Calculated mean nearest-neighbour distances of crystals of space group R-3m

The 8 crystals of space group R-3m below are listed with their mean nearest-neighbour distances, computed by vdW-DF-C09 in SIESTA. The column of mean atomic mass is obtained directly from the composition.

| crystal | mean atomic mass (u) | mean nearest-neighbour distance (Å) |
|---|---|---|
| CsLaSe2 | 107 | 3.1616 |
| Bi | 209 | 3.0930 |
| CsYSe2 | 95 | 3.0343 |
| In2Te3 | 122 | 2.9674 |
| CsScSe2 | 84 | 2.9205 |
| YCl | 62 | 2.7492 |
| As | 75 | 2.5640 |
| GaAgO2 | 52 | 2.1542 |

Crystals with a higher mean atomic mass tend to have a larger mean nearest-neighbour distance. An exception is Bi: its mean atomic mass is higher than that of CsLaSe2 (209 u against 107 u), yet its mean nearest-neighbour distance is smaller (3.0930 Å against 3.1616 Å). Down the group, the mean nearest-neighbour distance increases at each step: CsScSe2 2.9205 Å, CsYSe2 3.0343 Å, CsLaSe2 3.1616 Å.